**Crystals of space group Imm2: Poisson's ratio, volume per atom and longitudinal speed of sound**

For 19 crystals of space group Imm2 I have put together the Poisson's ratio, volume per atom and longitudinal speed of sound below. None of these numbers are measured. They come from MACE-MPA-0 calculations run in MACE.

| crystal | Poisson's ratio | volume per atom (Å³) | longitudinal speed of sound (km/s) |
|---|---|---|---|
| CoNiRuSi6 | 0.4130 | 13.871 | 6.42 |
| CoNi2Si3Ge3 | 0.3578 | 14.470 | 5.67 |
| CoNi2Si4Ge2 | 0.3525 | 14.053 | 6.10 |
| ZrTiNbN3 | 0.3487 | 10.992 | 7.49 |
| Al3B2Sb4As | 0.3421 | 23.718 | 4.53 |
| Mg2Zn3O5 | 0.3408 | 12.328 | 6.49 |
| Al3CoCu3 | 0.3385 | 12.786 | 5.40 |
| TaVN2 | 0.3277 | 9.965 | 6.65 |
| TaMoN2 | 0.3210 | 10.538 | 7.10 |
| Zr3MoN2 | 0.3175 | 15.269 | 6.09 |
| GePb3C2 | 0.3130 | 22.322 | 3.25 |
| TiV2W3N6 | 0.3079 | 9.483 | 7.04 |
| Hf2Ti4TaNbO16 | 0.3027 | 11.661 | 6.74 |
| TaVWC3 | 0.2966 | 10.276 | 6.68 |
| NaLi3Cu4O4 | 0.2914 | 13.083 | 4.96 |
| ZnSiO3 | 0.2902 | 9.164 | 7.89 |
| W3MoC4 | 0.2871 | 10.253 | 7.36 |
| PdRh7Mo | 0.2857 | 14.492 | 5.98 |
| TiTaNbC3 | 0.2334 | 10.907 | 8.14 |

Al3B2Sb4As has the largest volume per atom in the table, at 23.718 Å³. The smallest volume per atom belongs to ZnSiO3, at 9.164 Å³. On the whole, the longitudinal speed of sound goes down as the volume per atom goes up: where the volume per atom is larger, the longitudinal speed of sound is mostly lower. Compare ZrTiNbN3 with TaVN2: the volume per atom is 10.992 Å³ for ZrTiNbN3 and 9.965 Å³ for TaVN2, so ZrTiNbN3 has the larger volume per atom. Even so, its longitudinal speed of sound of 7.49 km/s is higher than the 6.65 km/s of TaVN2. A further case is TiTaNbC3 compared with TiV2W3N6. Its volume per atom is larger, 10.907 Å³ rather than 9.483 Å³, while its longitudinal speed of sound is higher, 8.14 km/s rather than 7.04 km/s. These calculations say nothing about whether every one of these crystals can be synthesised, and some exist only on paper.